Calculated with r2SCAN in VASP 6.6.1, the minimum direct gaps of 11 crystals of space group Pm that contain phosphorus are collected in the table below. All geometries come from an earlier relaxation with PBE. The column for mean atomic mass follows from each formula and is not an output of the calculations.

```
crystal       mean atomic mass (u)  minimum direct gap (eV)
Ga4SbAs2P                     72.7                      0.4
AlIn5As4P2                    80.2                      0.4
In8As3P5                      81.1                      0.5
Al2In2SbAs2P                  73.3                      0.7
AlGa2TlP4                     61.8                      1.0
Al4SbAs2P                     51.3                      1.1
Ga8As3P5                      58.6                      1.2
AlGaIn2P4                     56.3                      1.5
Al12SbAs9P2                   49.2                      1.6
Al2AsP                        40.0                      1.7
Al8As3P5                      37.2                      2.1
```

Minimum direct gap decreases at every step of the series Al8As3P5 2.1 eV, Ga8As3P5 1.2 eV, In8As3P5 0.5 eV, where a single element moves down its group. By and large, mean atomic mass decreases as minimum direct gap increases across these crystals. One exception: In8As3P5 has the larger minimum direct gap (0.5 eV against 0.4 eV for Ga4SbAs2P), yet its mean atomic mass (81.1 u) is higher than that of Ga4SbAs2P (72.7 u). For the 8 entries that contain aluminium, the mean minimum direct gap comes to 1.3 eV. For the rest it is 0.7 eV.